For 9 crystals of four elements, the following table gives the maximum atomic spin moments as calculated with PBE+U in VASP. Keep in mind that the mean atomic mass column is taken from the formula, not from the calculations.

| crystal | mean atomic mass (u) | max. spin moment of an atom (μB) |
|---|---|---|
| VAg4OsO6 (C2) | 64.05 | 1.89 |
| K2MnNi3F12 (R-3m) | 29.84 | 3.08 |
| Mn3Cd3B4O12 (R3) | 33.51 | 4.61 |
| SrMn2Cr2O8 (C2/m) | 33.04 | 3.24 |
| BaGdSi4N7 (P6_3mc) | 38.84 | 6.84 |
| K2CrAuF8 (Immm) | 39.93 | 2.99 |
| AlGaNi3O6 (Cm) | 33.53 | 1.78 |
| Mn2Cr2Sb2O9 (P-3c1) | 40.09 | 4.59 |
| Li2MnOF4 (Cmc2_1) | 20.10 | 3.02 |

The maximum atomic spin moment ranges from 1.78 μB for AlGaNi3O6 up to 6.84 μB for BaGdSi4N7. Knowing the maximum atomic spin moment of a crystal here tells you little about its mean atomic mass.